The 8 films with (11-20) faces in the table below are compared by their work function and density of states near the Fermi level, which were computed with VASP at the r2SCAN+rVV10 level. For the structures, I used geometries that had been relaxed earlier with r2SCAN.

```
crystal        crystal structure    film  work function (eV)  DOS within 0.2 eV of the Fermi level (states/eV per atom)
PdTeSe(11-20)               P3m1   7.9 Å                4.77                                                      0.480
NbVCO(11-20)                 R3m   9.1 Å                3.78                                                      0.580
PdTe(11-20)            NiAs type  10.4 Å                4.77                                                      0.563
Y2C(11-20)                  R-3m   8.9 Å                2.90                                                      0.957
TaN(11-20)               WC type   7.3 Å                4.64                                                      0.503
MoB2(11-20)               P6/mmm   6.0 Å                5.38                                                      0.511
HfBe2(11-20)              P6/mmm   9.4 Å                4.38                                                      0.888
MoP(11-20)               WC type   9.6 Å                4.66                                                      0.834
```

The work function and the density of states near the Fermi level appear to be inversely linked, since a larger work function generally comes with a lower density of states near the Fermi level in this set. An example that breaks the trend is PdTe(11-20), whose work function of 4.77 eV is larger than the 4.64 eV of TaN(11-20), but whose density of states near the Fermi level of 0.563 states/eV per atom is higher than the 0.503 states/eV per atom of TaN(11-20). A useful comparison is between TaN(11-20) and MoP(11-20): their work function is very similar at 4.64 eV and 4.66 eV, while their density of states near the Fermi level is clearly different at 0.503 states/eV per atom and 0.834 states/eV per atom. The two ends of the range of density of states near the Fermi level are Y2C(11-20), with the highest density of states near the Fermi level of 0.957 states/eV per atom, and PdTeSe(11-20), with the lowest density of states near the Fermi level of 0.480 states/eV per atom.